### Mean nearest-neighbour distance, maximum zone-centre phonon frequency without LO shift and minimum optical phonon frequency of crystals that contain zirconium

We collect here the mean nearest-neighbour distance, maximum zone-centre phonon frequency without LO shift and minimum optical phonon frequency of 15 crystals that contain zirconium. Each value was computed with PET-OMAD-S using UPET.

| crystal | structure | mean nearest-neighbour distance (Å) | max. phonon at Γ, no LO shift (cm⁻¹) | min. optical phonon at Γ (cm⁻¹) |
|---|---|---|---|---|
| ZrMoTe8 | P422 | 2.8479 | 217.1 | 62 |
| Zr4AlSn | P-6m2 | 2.8662 | 277.1 | 77 |
| ZrTiGe2 | P4/mmm | 2.6381 | 282.5 | 71 |
| Zr2TiTaSi4 | Pmmm | 2.6193 | 369.3 | -57 |
| ZrZnCu2S4 | I-42m | 2.3006 | 372.4 | 76 |
| ZrTi7Si8 | Pmmm | 2.6319 | 382.2 | 46 |
| SrZrO3 | cubic perovskite | 2.2349 | 555.9 | -84 |
| Zr2HgN2 | P4mm | 2.1835 | 559.9 | -38 |
| Zr2VWN4 | Cm | 2.1422 | 607.6 | 140 |
| Zr2VCN2 | P3m1 | 2.1821 | 629.9 | 144 |
| ZrTa4C5 | Immm | 2.2222 | 661.3 | 85 |
| K2Zr2Au2PN3 | Fmm2 | 2.1964 | 752.4 | -89 |
| Zr3Hf3Al6C10 | P3m1 | 2.1309 | 804.3 | 47 |
| ZrSi7C8 | P3m1 | 1.9055 | 897.0 | 16 |
| Zr3Si5Ge4C4 | Pm | 2.1036 | 908.6 | 46 |

At 2.8662 Å, the mean nearest-neighbour distance of Zr4AlSn is the largest in the set. At 1.9055 Å, that of ZrSi7C8 is the smallest. In most cases, a larger mean nearest-neighbour distance goes with a lower maximum zone-centre phonon frequency without LO shift. The trend does not hold for K2Zr2Au2PN3 relative to Zr2VWN4. The mean nearest-neighbour distance is larger for K2Zr2Au2PN3 (2.1964 Å) than for Zr2VWN4 (2.1422 Å). The maximum zone-centre phonon frequency without LO shift of K2Zr2Au2PN3 (752.4 cm⁻¹) is nonetheless higher than that of Zr2VWN4 (607.6 cm⁻¹). A structure with an imaginary phonon frequency is not stable in its present form. In the table, such frequencies appear as negative values. Such results say nothing about whether each crystal can actually be made. Some of the crystals have so far been described only on paper.